### Crystals that contain lead: Young's modulus and volume per atom

For 6 crystals that contain lead, the table gives Young's modulus and volume per atom as calculated with PBE in GPAW 26.7.0.

| crystal | Young's modulus (GPa) | volume per atom (Å³) |
|---|---|---|
| CsPbI3 (cubic perovskite) | 17.30 | 52.6 |
| SrPb3Te4 (Pm-3m) | 52.84 | 36.0 |
| CaPb3Se4 (Pm-3m) | 68.49 | 29.2 |
| GePbSe2 (P4/mmm) | 80.54 | 26.6 |
| Ba2TiPbO6 (Fm-3m) | 199.03 | 14.6 |
| SiPbC2 (R3m) | 225.61 | 14.3 |

Ranking the crystals by volume per atom reverses their ranking by Young's modulus, with no exception. The volume per atom is largest for CsPbI3 and smallest for SiPbC2, at 52.6 Å³ and 14.3 Å³.

PBE tends to overestimate volumes slightly and hence underestimate densities.